Table of Young's modulus and density: crystals of the Cu3Au type

We calculated the Young's modulus and density of 12 crystals of the Cu3Au type with r2SCAN+rVV10 in the unnamed code and give the results in the table.

| crystal | Young's modulus (GPa) | density (g/cm³) |
|---|---|---|
| Mg3Al | 69.74 | 2.014 |
| Mg3Sc | 40.34 | 2.150 |
| Mg3Cd | 47.67 | 3.605 |
| LuMg3 | 39.13 | 4.282 |
| FeCo3 | 192.86 | 8.824 |
| Ag3Au | 92.42 | 12.747 |
| Co3W | 423.56 | 13.331 |
| AgAu3 | 77.86 | 16.970 |
| NbIr3 | 562.80 | 18.905 |
| FeIr3 | 422.67 | 19.159 |
| HfIr3 | 440.93 | 20.665 |
| TaIr3 | 580.59 | 21.414 |

On the whole, the density rises with the Young's modulus: where the Young's modulus is higher, the density tends to be higher too. One case against the tendency: Mg3Al has a Young's modulus of 69.74 GPa and LuMg3 one of 39.13 GPa, but the density of Mg3Al (2.014 g/cm³) is lower than that of LuMg3 (4.282 g/cm³). Averaged over the 4 crystals that contain iridium, the Young's modulus is 501.75 GPa. Over the rest it is 122.95 GPa. The Young's modulus ranges from 39.13 GPa for LuMg3 up to 580.59 GPa for TaIr3.